**Comparing substitution energy, maximum atomic spin moment and maximum gap near the Fermi level across fluorine-doped crystals that contain oxygen**

Below, the table shows the substitution energy, maximum atomic spin moment and maximum gap near the Fermi level of 10 fluorine-doped crystals that contain oxygen, as we calculate them with r2SCAN in VASP.

```
crystal    crystal structure                     defect  substitution energy (eV)  max. spin moment of an atom (μB)  max. gap near the Fermi level (eV)
CuPb2TeO6               I4/m  F-doped, cell of 50 atoms                    -1.703                             0.639                               0.583
CuMoO4                   P-1  F-doped, cell of 24 atoms                    -1.117                             0.594                               0.293
Li2MnO3                 C2/m  F-doped, cell of 36 atoms                    -0.687                             3.582                               1.101
CaSeO4                I4_1/a  F-doped, cell of 24 atoms                    -0.672                             0.227                               2.795
LiNO3                   R-3c  F-doped, cell of 30 atoms                    -0.050                             0.344                               1.803
Y2Ti2O7                Fd-3m  F-doped, cell of 44 atoms                     0.021                             0.379                               2.927
Zr2HfTiO8                 P2  F-doped, cell of 48 atoms                     0.420                             0.258                               3.366
MoO2                fluorite  F-doped, cell of 48 atoms                     0.888                             1.769                               1.167
Na2SO4                  Fddd  F-doped, cell of 28 atoms                     0.929                             0.284                               2.942
Mg2SiO4                P-3m1  F-doped, cell of 42 atoms                     3.041                             0.317                               3.063
```

The maximum atomic spin moment and the maximum gap near the Fermi level mostly move in opposite directions: a larger maximum atomic spin moment usually comes with a smaller maximum gap near the Fermi level. F-doped Mg2SiO4 does not follow this trend. Its maximum atomic spin moment is larger than that of F-doped CaSeO4 (0.317 μB against 0.227 μB), but its maximum gap near the Fermi level is larger (3.063 eV against 2.795 eV). The largest maximum atomic spin moment we find is that of F-doped Li2MnO3, 3.582 μB, and the smallest maximum atomic spin moment is that of F-doped CaSeO4, 0.227 μB.

Each defect is neutral, and its energy refers to exchange of atoms with the pure elements.